## Defect formation energy, outward shift of the neighbours and maximum shift of a host atom of oxygen vacancies in crystals that contain oxygen

Here we look at 17 oxygen vacancies in crystals that contain oxygen. For each one, the defect formation energy, outward shift of the neighbours and maximum shift of a host atom were computed with MACE-MPA-0+D3(BJ), using MACE, and the results are collected in the table.

| crystal | crystal structure | defect | defect formation energy (eV) | mean outward shift of neighbours (Å) | max. shift of a host atom (Å) |
|---|---|---|---|---|---|
| Mg3Zn5O8 | Cm | O vacancy (site 4 of 6), cell of 31 atoms | 4.417 | -0.271 | 0.297 |
| Na2SeO4 | Fddd | O vacancy, cell of 27 atoms | 1.600 | -0.228 | 0.315 |
| K6Si2O7 | P2_1/c | O vacancy (site 4 of 4), cell of 29 atoms | 6.202 | -0.190 | 0.191 |
| Zn3CdO4 | P3m1 | O vacancy (site 4 of 4), cell of 31 atoms | 4.466 | -0.142 | 0.360 |
| Si3GeO8 | C2/m | O vacancy (site 1 of 3), cell of 35 atoms | 6.102 | -0.119 | 0.642 |
| PtO2 | Pnnm | O vacancy, cell of 23 atoms | 2.631 | -0.103 | 0.131 |
| Mg3Zn2O5 | C2/m | O vacancy (next to 3 Mg and 3 Zn), cell of 29 atoms | 5.774 | -0.066 | 0.279 |
| La3NbO7 | Cmcm | O vacancy (next to 2 Nb), cell of 43 atoms | 5.729 | -0.061 | 0.128 |
| SiO2 | I4_1/amd | O vacancy, cell of 29 atoms | 3.721 | -0.049 | 0.222 |
| Ga4GeO8 | C2/m | O vacancy (next to 2 Ga and 1 Ge), cell of 25 atoms | 4.743 | 0.015 | 0.178 |
| LiInO2 | I4_1/amd | O vacancy, +1.2% biaxial strain in the (001) plane, cell of 31 atoms | 4.718 | 0.058 | 0.274 |
| ZrHf3O8 | Amm2 | O vacancy (site 4 of 6), cell of 23 atoms | 6.006 | 0.058 | 0.148 |
| ZrTi2Pb3O9 | Cmm2 | O vacancy (next to 2 Ti), cell of 29 atoms | 5.016 | 0.083 | 0.374 |
| ZrHf2TiO8 | Pm | O vacancy (next to 2 Hf and 1 Ti), cell of 23 atoms | 4.837 | 0.141 | 0.465 |
| BaSr2Ti3O9 | P-3m1 | O vacancy (site 2 of 2), cell of 29 atoms | 5.262 | 0.165 | 0.165 |
| K3Ta2NbO9 | P-3m1 | O vacancy (next to 2 Ta), cell of 29 atoms | 5.349 | 0.180 | 0.180 |
| Ti3GeO8 | P2/m | O vacancy (site 4 of 4), cell of 47 atoms | 4.163 | 0.241 | 0.256 |

Start by finding the ends of the range. The O vacancy in Ti3GeO8 has the largest outward shift of the neighbours in the table, 0.241 Å, and the O vacancy in Mg3Zn5O8 has the smallest outward shift of the neighbours, -0.271 Å. The maximum shift of a host atom and the outward shift of the neighbours do not follow each other in any clear way across these crystals. Splitting the table helps here. Crystals that contain titanium, 4 in all, average 0.158 Å in outward shift of the neighbours, and the rest average -0.071 Å.

All defects are taken as neutral. Their energies refer to atoms exchanged with the pure elements.